The following table holds Fermi velocity and mean nearest-neighbour distance of 14 crystals that contain copper, as computed with r2SCAN+rVV10 in the unnamed code. The mean atomic mass is not a calculated result. It follows directly from the formula.

```
crystal	structure	mean Fermi velocity (×10⁵ m/s)	mean atomic mass (u)	mean nearest-neighbour distance (Å)
InCuAu2	I4/mmm	14.1	143.1	2.827
CuAgPdSn	Pmmm	9.5	99.1	2.761
InCuPd2	P4/mmm	6.8	97.8	2.734
InCuPd2	I4/mmm	10.8	97.8	2.725
In2Cu	P4/mmm	12.0	97.7	2.724
NiCuAgSn	Pmmm	7.3	87.2	2.652
AlCuPd2	P4/mmm	7.4	75.8	2.618
Al2CuAg	P-6m2	9.1	56.3	2.614
CuRh	WC type	3.8	83.2	2.612
TiAlCuRh	F-43m	3.1	60.3	2.611
InCu2Sb	P-6m2	10.3	90.9	2.585
Al2CuIr	Heusler	8.5	77.4	2.580
Cu2SeS	P-6m2	4.4	59.5	2.485
VCoCu	Imm2	3.5	57.8	2.477
```

InCuAu2 has the largest mean nearest-neighbour distance in the table, at 2.827 Å, and VCoCu the smallest, at 2.477 Å. The mean nearest-neighbour distance and the mean atomic mass tend to rise together here: a larger mean nearest-neighbour distance usually comes with a higher mean atomic mass. AlCuPd2 and InCu2Sb do not fit the tendency. With the larger mean nearest-neighbour distance (2.618 Å against 2.585 Å), AlCuPd2 still has the lower mean atomic mass (75.8 u against 90.9 u).